Here you find calculated elastic constant C13, formation energy and minimum optical phonon frequency for 8 crystals of space group I4/mmm. The method is r2SCAN, and the program is VASP 6.6.1.

```json
[
  {"crystal": "NbSi2", "C13 (GPa)": 102.46, "formation energy (eV/atom)": -0.416, "min. optical phonon at Γ (cm⁻¹)": 257.20},
  {"crystal": "VAl3", "C13 (GPa)": 52.18, "formation energy (eV/atom)": -0.346, "min. optical phonon at Γ (cm⁻¹)": 228.84},
  {"crystal": "V2Ga", "C13 (GPa)": 112.38, "formation energy (eV/atom)": -0.247, "min. optical phonon at Γ (cm⁻¹)": 213.96},
  {"crystal": "Cr2Ga", "C13 (GPa)": 147.33, "formation energy (eV/atom)": 0.123, "min. optical phonon at Γ (cm⁻¹)": 211.46},
  {"crystal": "SrC2", "C13 (GPa)": 14.55, "formation energy (eV/atom)": -0.216, "min. optical phonon at Γ (cm⁻¹)": 197.76},
  {"crystal": "TaAl3", "C13 (GPa)": 60.36, "formation energy (eV/atom)": -0.373, "min. optical phonon at Γ (cm⁻¹)": 164.33},
  {"crystal": "V2In", "C13 (GPa)": 91.92, "formation energy (eV/atom)": -0.013, "min. optical phonon at Γ (cm⁻¹)": 163.85},
  {"crystal": "Sc2GaN3", "C13 (GPa)": 139.60, "formation energy (eV/atom)": -1.489, "min. optical phonon at Γ (cm⁻¹)": 50.57}
]
```

The elastic constant C13 is highest for Cr2Ga (147.33 GPa) and lowest for SrC2 (14.55 GPa). Minimum optical phonon frequency and elastic constant C13 seem unrelated in this set of crystals. Neither follows the other in a clear way. Split the table into two groups. The 3 crystals that contain gallium have a mean elastic constant C13 of 133.10 GPa. The rest have a mean of 64.29 GPa.